Here we collect calculated elastic constant C12, volume per atom and elastic constant C33 for 9 crystals that contain oxygen. The calculations used SevenNet-0 and were run in SevenNet 0.13.0. No calculation was needed for the mean atomic mass, since it follows from the formula.

```
crystal              C12 (GPa)  volume per atom (Å³)  C33 (GPa)  mean atomic mass (u)
Pb3BPO3 (P6_3/mmc)          67                 18.60      71.55                 88.92
Ba3CaMg2B3O9F3 (R3)         69                 14.58     126.57                 34.96
MgZn2GeO4 (P-42m)           93                 13.49     128.42                 36.46
TiTaO4 (I-4m2)             209                 12.62     133.23                 48.80
ZnHgSn2O6 (R3)             128                 12.95     134.04                 59.94
Zn4CdO5 (I-4m2)             72                 13.25     141.31                 45.39
SnSiO4 (P-3m1)              74                 22.50     205.09                 35.13
Al3InO6 (R3)               152                  9.71     313.32                 29.18
ScAl3O6 (R3)               153                  9.45     335.58                 22.19
```

TiTaO4 has the highest elastic constant C12 in the table (209 GPa), and Pb3BPO3 the lowest (67 GPa). The elastic constant C12 and the volume per atom tend to move in opposite directions here: a higher elastic constant C12 usually comes with a smaller volume per atom. SnSiO4 and Ba3CaMg2B3O9F3 go against this trend. SnSiO4 has the higher elastic constant C12 of the two (74 GPa against 69 GPa), yet its volume per atom (22.50 Å³) is larger than that of Ba3CaMg2B3O9F3 (14.58 Å³).